### Elastic constant C11 and transverse speed of sound in a set of crystals of space group R3m that contain selenium

Using UPET 0.3.1 with PET-MAD-S 1.6, we calculated the elastic constant C11 and transverse speed of sound for 14 crystals of space group R3m that contain selenium. The table shows what came out. Whether all of these crystals can be made is not something these calculations can answer, and some of them have so far only been described on paper.

| crystal | C11 (GPa) | transverse speed of sound (km/s) |
|---|---|---|
| Mg2Cd2Te3Se | 59.5 | 1.68 |
| NaAsTeSe | 61.8 | 1.67 |
| ZnHg3Te3Se | 62.5 | 1.23 |
| Mg5Te3Se2 | 63.5 | 2.04 |
| NaBiTeSe | 64.7 | 1.75 |
| Zr4Te3SeS4 | 74.3 | 2.17 |
| Be2Cd2Te3Se | 76.4 | 2.06 |
| MgPbTeSe | 77.8 | 1.91 |
| ZnCdSe2 | 81.9 | 1.92 |
| ZnHgSeS | 86.0 | 1.78 |
| Sn4SeS7 | 86.5 | 2.49 |
| Be4CdSe2S3 | 131.5 | 3.35 |
| CoPdSeO | 180.8 | 2.42 |
| CoPtSeO | 213.9 | 2.47 |

On the whole, the elastic constant C11 goes up with the transverse speed of sound: where the transverse speed of sound is higher, the elastic constant C11 tends to be higher too. Zr4Te3SeS4 and ZnHgSeS go against this. Although Zr4Te3SeS4 has the higher transverse speed of sound of the two, 2.17 km/s against 1.78 km/s, its elastic constant C11 is lower, 74.3 GPa against 86.0 GPa. Compare Sn4SeS7 and CoPtSeO. Their transverse speeds of sound are close, at 2.49 km/s and 2.47 km/s, while the elastic constant C11 is 86.5 GPa for Sn4SeS7 and 213.9 GPa for CoPtSeO.